Calculations with PBEsol in VASP gave the change in volume per atom and density of states near the Fermi level of 15 point defects in crystals that contain manganese, which are collected in this table.

```
crystal     crystal structure                                           defect  change in volume (%)  DOS within 0.4 eV of the Fermi level (states/eV per atom)
ScMnO3                 P6_3cm                        Y-doped, cell of 30 atoms                 2.081                                                      0.134
MnB2                   P6/mmm                       Fe-doped, cell of 24 atoms                −0.120                                                      0.325
MnInH3                    R3m                                           25% Fe                −0.518                                                      0.382
Li2MnFeO4                Pmm2                                           25% Mg                 8.447                                                      0.410
MnAl2Ni3               P4/mmm                       Pd-doped, cell of 24 atoms                 1.771                                                      0.562
Mn2CuAgSb2              P-4m2                       Te-doped, cell of 24 atoms                 0.610                                                      0.572
MnS                 rock salt                                           25% Cr                −0.291                                                      0.645
ZrMn4Al8               I4/mmm                                         12.5% Ga                −0.152                                                      0.685
Mn3Ni3AsP2                P-6                                         16.7% Bi                 5.245                                                      0.688
Ca2MnFeSi2              P-4m2                       Ni-doped, cell of 24 atoms                −0.286                                                      0.695
MnFe2Ni9               P4/mmm                                         11.1% Au                 5.828                                                      0.754
MnNi                CsCl type                       Cu-doped, cell of 32 atoms                −0.667                                                      0.756
MnFeNi6                P4/mmm  8.33% Li, −2% biaxial strain in the (001) plane                 0.099                                                      0.798
MnTe2                    Pa-3                        V-doped, cell of 24 atoms                 2.324                                                      0.837
Mn2Ni5Pt               P4/mmm                                           20% Cu                 1.185                                                      0.913
```

The density of states near the Fermi level and the change in volume per atom appeared unrelated across the table.